Calculations with LDA in SIESTA 5.4.2 gave band gap, mean nearest-neighbour distance and density for 8 crystals with the cubic perovskite structure that contain oxygen. The results are listed below. The column for mean atomic mass is not a result of the calculations. It is taken from the formula.

| crystal | mean atomic mass (u) | band gap (eV) | mean nearest-neighbour distance (Å) | density (g/cm³) |
|---|---|---|---|---|
| SrSiO3 | 33 | 3.10 | 1.964 | 5.70 |
| SrGeO3 | 42 | 0.00 | 2.054 | 6.33 |
| InWO3 | 69 | 0.00 | 2.133 | 9.42 |
| BaMoO3 | 56 | 0.00 | 2.161 | 7.35 |
| BaTaO3 | 73 | 0.00 | 2.187 | 9.22 |
| SrSnO3 | 51 | 1.18 | 2.189 | 6.39 |
| PbSbO3 | 75 | 0.00 | 2.259 | 8.61 |
| CsBiO3 | 78 | 0.00 | 2.350 | 7.92 |

Where the mean atomic mass is higher, the mean nearest-neighbour distance is mostly larger too. Compare InWO3 and SrSnO3. For InWO3, the mean atomic mass is 69 u, for SrSnO3 it is 51 u. So the mean atomic mass of InWO3 is higher. But the mean nearest-neighbour distance of InWO3, 2.133 Å, is smaller than that of SrSnO3, 2.189 Å. CsBiO3 has the largest mean nearest-neighbour distance in the table, 2.350 Å. The smallest mean nearest-neighbour distance belongs to SrSiO3, with 1.964 Å. In the series SrSiO3 1.964 Å, SrGeO3 2.054 Å, SrSnO3 2.189 Å, one element changes down its group. The mean nearest-neighbour distance rises at every step.